Crystals that contain nitrogen: maximum zone-centre phonon frequency without LO shift, electron mean free path at 300 K, minimum optical phonon frequency and bulk modulus

The maximum zone-centre phonon frequency without LO shift, electron mean free path at 300 K, minimum optical phonon frequency and bulk modulus of 11 crystals that contain nitrogen are given in the table. All of them were obtained from calculations with PBEsol in the unnamed code.

| crystal | max. phonon at Γ, no LO shift (cm⁻¹) | electron mean free path at 300 K (nm) | min. optical phonon at Γ (cm⁻¹) | bulk modulus (GPa) |
|---|---|---|---|---|
| Ti4C3N (Pm-3m) | 604.10 | 10.2 | 296.2 | 278 |
| Sc2ZrN3 (P-3m1) | 575.24 | 10.6 | 165.6 | 231 |
| TiVN (P4/nmm) | 646.33 | 8.4 | 188.6 | 245 |
| B4PN3 (P3m1) | 1120.74 | 12.8 | 216.4 | 253 |
| Nb2VCN2 (Amm2) | 615.58 | 5.9 | 226.1 | 318 |
| ZrTi2N (Cmmm) | 650.98 | 11.3 | 177.1 | 149 |
| Sc2HfN3 (P-3m1) | 561.68 | 12.4 | 142.1 | 233 |
| Zr3CN2 (P-3m1) | 580.70 | 6.7 | 140.8 | 257 |
| TaNb2CN2 (Amm2) | 638.47 | 6.8 | 185.7 | 327 |
| TiMo3CN3 (P3m1) | 696.96 | 2.2 | 138.4 | 353 |
| Ti3CN2 (P-3m1) | 664.69 | 5.4 | 183.2 | 289 |

There is a tendency for a longer electron mean free path at 300 K to go with a lower bulk modulus. It is a tendency, not a strict rule. The tendency does not hold for B4PN3 and Sc2ZrN3. Although B4PN3 has a longer electron mean free path at 300 K (12.8 nm against 10.6 nm), its bulk modulus (253 GPa) is higher than that of Sc2ZrN3 (231 GPa). The electron mean free path at 300 K is longest for B4PN3 (12.8 nm) and shortest for TiMo3CN3 (2.2 nm). The 6 crystals that contain carbon have a mean electron mean free path at 300 K of 6.2 nm, the others one of 11.1 nm.